Below you'll find 16 films with (110) faces with their work function and net spin moment per atom. These are calculated values. The method was PBE, run in GPAW 26.7.0.

| crystal | crystal structure | film | work function (eV) | net moment per atom (μB) |
|---|---|---|---|---|
| NiPt(110) | P4/mmm | 15.4 Å | 5.3 | 0.56 |
| FeNi2Pt(110) | Pmmm | 4.2 Å | 5.1 | 1.23 |
| CrAu4(110) | I4/m | 13.9 Å | 4.9 | 0.81 |
| CoNi3B2(110) | Fmm2 | 7.3 Å | 4.8 | 0.17 |
| Co3Ir(110) | Cmc2_1 | 13.1 Å | 4.8 | 1.47 |
| Fe2PdPt(110) | P4/mmm | 5.8 Å | 4.8 | 1.75 |
| Co2RhRu(110) | P4/mmm | 3.7 Å | 4.7 | 1.04 |
| Fe2CoAg(110) | Pmmm | 6.4 Å | 4.7 | 1.84 |
| MnFeNi2(110) | Pmmm | 8.3 Å | 4.6 | 1.97 |
| Al2Fe3Ni5(110) | – | 9 Å, Al at the surface | 4.6 | 0.95 |
| TiAlCo2(110) | P4/mmm | 6.2 Å | 4.6 | 0.00 |
| CoCu2(110) | fluorite | 7.8 Å | 4.5 | 0.62 |
| MnAlAu2(110) | Heusler | 6.8 Å | 4.5 | 1.05 |
| Fe2Co(110) | Cmme | 5.8 Å | 4.3 | 2.43 |
| Nb3V2(110) | – | 12 Å, V at the surface | 3.8 | 0.59 |
| Co(110) | fcc | 11.2 Å | 3.5 | 1.68 |

For work function, NiPt(110) is at the top with 5.3 eV. Co(110) is at the bottom with 3.5 eV. Knowing the work function of a crystal here tells you little about its net spin moment per atom. For the 3 crystals that contain platinum, I get a mean work function of 5.1 eV. The remaining ones give 4.5 eV.